# Density and mean nearest-neighbour distance for a set of crystals that contain niobium

Using UPET 0.3.1 with PET-MAD-S 1.6, we calculated the density and mean nearest-neighbour distance of 13 crystals that contain niobium. Here are the numbers. We list the mean atomic mass for reference. It is taken from the formula rather than computed.

```
crystal            density (g/cm³)  mean atomic mass (u)  mean nearest-neighbour distance (Å)
HfNbAl6 (C2/m)               5.492                 54.16                                 2.73
NbAl2Ni9 (P4/mmm)            8.252                 56.26                                 2.49
TaNbAl6 (C2/m)               5.766                 54.47                                 2.71
TaNb5N6 (C2/m)               9.342                 60.79                                 2.17
TaNbW2O8 (Cmm2)              9.275                 64.13                                 2.00
ZrTiNb2Si4 (Pmmn)            5.657                 54.66                                 2.60
Ta2NbCo9 (P-3m1)            11.670                 82.10                                 2.54
TaNb4P5 (P-6m2)              7.380                 70.74                                 2.54
YNbO4 (P2/c)                 5.563                 40.97                                 1.97
NbMoN2 (P-31m)               8.639                 54.22                                 2.20
TaNbCN (R3m)                11.179                 74.97                                 2.19
TiNb (Pmm2)                  6.609                 70.39                                 2.67
TiTaNb2Si4 (Pmm2)            6.998                 65.87                                 2.59
```

Looking at the density, Ta2NbCo9 comes out on top with 11.670 g/cm³, and HfNbAl6 comes last with 5.492 g/cm³. Crystals with a higher mean atomic mass tend to have a higher density as well, though not in every case. One exception is TaNb4P5 compared with TaNb5N6: TaNb4P5 has the higher mean atomic mass of the two (70.74 u against 60.79 u), yet its density is lower (7.380 g/cm³ against 9.342 g/cm³). A volume per atom of 15.9 Å³, against 10.8 Å³ for TaNb5N6, is what makes TaNb4P5 the less dense crystal, despite its heavier atoms.